Volume per atom, density of states near the Fermi level and formation energy calculated for crystals of space group Pmn2_1

The table below lists the volume per atom, density of states near the Fermi level and formation energy of 7 crystals of space group Pmn2_1, all calculated with r2SCAN in VASP.

| crystal | volume per atom (Å³) | DOS within 0.2 eV of the Fermi level (states/eV per atom) | formation energy (eV/atom) |
|---|---|---|---|
| NbNF | 12.8 | 0.3 | -1.8990 |
| CoIrSi2 | 12.8 | 0.3 | -0.5632 |
| ZrNiSi2 | 14.2 | 0.3 | -0.6438 |
| TiMoSi2 | 14.4 | 0.4 | -0.5248 |
| PtIrSi2 | 14.6 | 0.1 | -0.7763 |
| InPd2As | 17.9 | 0.3 | -0.4722 |
| InPd2Bi | 20.1 | 0.4 | -0.3873 |

Crystals with a larger volume per atom tend to have a higher formation energy as well. An exception is PtIrSi2: its volume per atom (14.6 Å³) is larger than that of CoIrSi2 (12.8 Å³), yet its formation energy, -0.7763 eV/atom, is lower than that of CoIrSi2 (-0.5632 eV/atom). A mean volume per atom of 14.0 Å³ is found for the 4 entries that contain silicon, while the remaining entries give 16.9 Å³.